## Band gaps in a set of crystals of space group R3m that contain oxygen

This table gathers calculated band gaps for 8 crystals of space group R3m that contain oxygen. The calculations were done in the unnamed code with PBE. Unlike the other columns, the mean atomic mass is not calculated here but taken from the formula.

| crystal | mean atomic mass (u) | band gap (eV) |
|---|---|---|
| BO | 13.4 | 0.0 |
| Bi2Te2O | 137.8 | 1.1 |
| Cd3O2 | 73.8 | 0.6 |
| Zn3In4O | 83.9 | 0.0 |
| InGaZnO4 | 44.8 | 1.1 |
| CeO2 | 57.4 | 1.9 |
| K3TaO3 | 49.5 | 1.2 |
| SrO | 51.8 | 3.3 |

We see no clear link between the mean atomic mass and the band gap among these crystals.